## Crystals that contain antimony, mean nearest-neighbour distance, band gap, maximum zone-centre phonon frequency without LO shift and minimum optical phonon frequency

For 6 crystals that contain antimony, we calculated the mean nearest-neighbour distance, band gap, maximum zone-centre phonon frequency without LO shift and minimum optical phonon frequency with r2SCAN, using VASP 6.6.1. The results are collected in the following table.

| crystal | structure | mean nearest-neighbour distance (Å) | band gap (eV) | max. phonon at Γ, no LO shift (cm⁻¹) | min. optical phonon at Γ (cm⁻¹) |
|---|---|---|---|---|---|
| Al2GaSb2As | P3m1 | 2.5608 | 0.59 | 358 | 51 |
| Al2GaIn3Sb6 | P-4m2 | 2.7231 | 0.58 | 320 | 34 |
| Al2InSbP2 | Imm2 | 2.4522 | 0.55 | 428 | 69 |
| IrSb3 | Im-3 | 2.6354 | 0.35 | 211 | 85 |
| MgPtSb | half-Heusler | 2.7226 | 0.00 | 239 | 135 |
| NbCoSb | half-Heusler | 2.5707 | 0.00 | 226 | 194 |

Among the entries, 3 crystals contain aluminium. Their band gap averages 0.57 eV, and that of the other crystals 0.12 eV. In most cases, the crystal with the higher minimum optical phonon frequency has the smaller band gap. An exception: Al2GaSb2As has a minimum optical phonon frequency of 51 cm⁻¹ and Al2GaIn3Sb6 one of 34 cm⁻¹, so the minimum optical phonon frequency of Al2GaSb2As is higher. Even so, the band gap of Al2GaSb2As (0.59 eV) is larger than that of Al2GaIn3Sb6 (0.58 eV).